### Calculated density of states near the Fermi level and mean nearest-neighbour distance for crystals that contain silicon

Table of density of states near the Fermi level and mean nearest-neighbour distance, calculated with PBEsol in GPAW, covering 11 crystals that contain silicon. The column of mean atomic mass was worked out from the formulae, not calculated.

\begin{tabular}{lrrrr}
\hline
crystal & structure & DOS within 0.2 eV of the Fermi level (states/eV per atom) & mean atomic mass (u) & mean nearest-neighbour distance (Å) \\
\hline
SiPbBi2 & P3m1 & 0.276 & 163.31 & 2.953 \\
Ag2HgSi & F-43m & 0.471 & 111.10 & 2.854 \\
YSi & Cmcm & 0.531 & 58.50 & 2.704 \\
SrSi2 & I4\_1/amd & 0.274 & 47.93 & 2.605 \\
NbInSi2 & R3m & 0.436 & 65.97 & 2.544 \\
HfTaV2Si4 & Pmmm & 0.597 & 71.71 & 2.535 \\
Zr2TiWSi4 & Pm & 0.536 & 65.81 & 2.519 \\
SiGeSn & Ima2 & 0.095 & 73.14 & 2.472 \\
PtSi & P2\_13 & 0.229 & 111.58 & 2.451 \\
Ti3Ni3SiGe2 & P-6 & 0.628 & 54.78 & 2.411 \\
Si3C2 & C2/m & 0.131 & 21.66 & 1.791 \\
\hline
\end{tabular}

Range of density of states near the Fermi level: from 0.095 states/eV per atom for SiGeSn up to 0.628 states/eV per atom for Ti3Ni3SiGe2. The mean nearest-neighbour distance does not follow the density of states near the Fermi level in any obvious way across these crystals.